Calculated band gaps of crystals that contain hafnium

Listed below are 10 crystals that contain hafnium with their band gaps, as computed with HSE06@PBE in GPAW. The crystal structures were relaxed beforehand with r2SCAN, a different method from the one used for these values. The mean atomic mass given in the table derives from the formula alone.

```
crystal	structure	mean atomic mass (u)	band gap (eV)
HfPbO3	P4mm	86.74	3.3
HfO2	P3_221	70.16	6.0
Hf3SnO8	P2/m	65.18	5.0
BaCaHf2O6	Pmm2	63.04	5.4
HfSnO4	Pmn2_1	60.20	4.1
BaSrZrHfO6	P2/m	59.07	5.2
ZrHfO4	I4_1/a	55.62	6.3
ZrHf2GeO8	P2/m	54.07	4.4
MgHfIn2O6	P-3m1	52.84	3.0
HfGeO4	P-6m2	52.52	6.2
```

Among the crystals listed, the band gap gives no clear indication of the mean atomic mass. Whether each of these crystals can be prepared is not determined by such calculations. Some are known only as theoretical structures.